Listed below are 15 crystals that contain germanium together with their densities of states near the Fermi level. These quantities were computed with PBEsol, and the calculations were run in SIESTA. The crystal structures used in these calculations had previously been relaxed with PBE. The mean atomic mass given in the table is not a result of the calculations. It follows directly from the chemical formula.

```
crystal            DOS within 0.2 eV of the Fermi level (states/eV per atom)  mean atomic mass (u)
Ni4SiGe (P-6m2)                                                        0.613                 55.91
VGaGeC (P3m1)                                                          0.590                 51.33
NiPtGe2 (Pmc2_1)                                                       0.303                 99.76
MoSiGe (I4mm)                                                          0.141                 65.55
Ge7Pb (I-42m)                                                          0.053                 89.45
PtGe3Se3S (R3m)                                                        0.645                 85.24
Co2Ni2Si3Ge (Pm)                                                       0.381                 49.02
CsLaAl2Ge2 (Pmm2)                                                      0.603                 78.51
Ge2Sn (P3m1)                                                           0.068                 87.99
Ge2Pb5C3 (P3m1)                                                        0.246                121.73
ZnGeAs2 (R3m)                                                          0.170                 71.96
ZrNiGe2 (Pmn2_1)                                                       0.433                 73.79
Si5Ge2C3 (P3m1)                                                        0.211                 32.17
Si3Ge (C2)                                                             0.107                 39.22
Mn3FeGe4 (R3)                                                          0.541                 63.90
```

The density of states near the Fermi level ranges from 0.053 states/eV per atom for Ge7Pb to 0.645 states/eV per atom for PtGe3Se3S. Within this table, the density of states near the Fermi level and the mean atomic mass show no clear relation to each other.